This table gives mean nearest-neighbour distance and density for 18 crystals of three elements. None of these values are measured. They come from PET-MAD-S 1.6 calculations carried out in UPET. The mean atomic mass in the table is not a result of the calculations. It follows directly from the formula.

```
crystal,structure,mean atomic mass (u),mean nearest-neighbour distance (Å),density (g/cm³)
Zr2In3Au3,P-4m2,140,3.0011,11.6
Ca2AsI,R-3m,70,3.0404,3.8
La4S3O3,P2/m,70,2.5664,5.3
MgCd5S6,P3m1,65,2.5178,4.3
KMgSb,P4/nmm,62,3.1531,3.2
ZrHf2O6,P-3m1,60,2.1860,9.3
Ga3BiN4,Pm,59,1.9756,7.4
LaCo2B2,I4/mmm,56,2.1857,7.1
ZnGa2S4,I-42m,48,2.3000,3.8
Nb2VN3,P-62m,46,2.1641,7.6
Mg4TeS3,Pm,40,2.4962,2.7
Ti3InN4,Pm-3m,39,2.1800,6.3
HfTi3O8,Immm,38,1.9616,5.7
Ti5NbN6,C2/m,35,2.1117,5.9
ZnBeS2,P-4m2,35,2.1850,3.4
KBrO3,P2_1/m,33,1.8852,3.0
ScAlN2,I-42d,25,1.9574,3.4
SiC2N4,Pn-3m,15,1.2651,1.2
```

Crystals with a larger mean nearest-neighbour distance mostly have a higher mean atomic mass as well, though this is a tendency and not a strict rule. Mg4TeS3 and Ga3BiN4 go against this trend. Mg4TeS3 has the larger mean nearest-neighbour distance of the two (2.4962 Å against 1.9756 Å), yet its mean atomic mass (40 u) is lower than that of Ga3BiN4 (59 u).